Mean nearest-neighbour distance and lattice parameter c, crystals with the wurtzite structure

8 crystals with the wurtzite structure with their mean nearest-neighbour distance and lattice parameter c, calculated with PBE+D3(BJ) in GPAW 26.7.0.

<table>
<tr><th>crystal</th><th>mean nearest-neighbour distance (Å)</th><th>c (Å)</th></tr>
<tr><td>GaSb</td><td>2.6493</td><td>7.12</td></tr>
<tr><td>ZrCl</td><td>2.5783</td><td>8.89</td></tr>
<tr><td>MgSe</td><td>2.5579</td><td>6.76</td></tr>
<tr><td>AuSe</td><td>2.5025</td><td>7.16</td></tr>
<tr><td>GaAs</td><td>2.4661</td><td>6.63</td></tr>
<tr><td>AlAs</td><td>2.4541</td><td>6.58</td></tr>
<tr><td>CuSe</td><td>2.3440</td><td>6.62</td></tr>
<tr><td>CuO</td><td>1.9220</td><td>5.41</td></tr>
</table>

- On the whole, the larger the lattice parameter c, the larger the mean nearest-neighbour distance.
- An exception is ZrCl: its lattice parameter c is larger than that of GaSb (8.89 Å against 7.12 Å), yet its mean nearest-neighbour distance is smaller (2.5783 Å against 2.6493 Å).
- The largest mean nearest-neighbour distance belongs to GaSb at 2.6493 Å, the smallest mean nearest-neighbour distance to CuO at 1.9220 Å.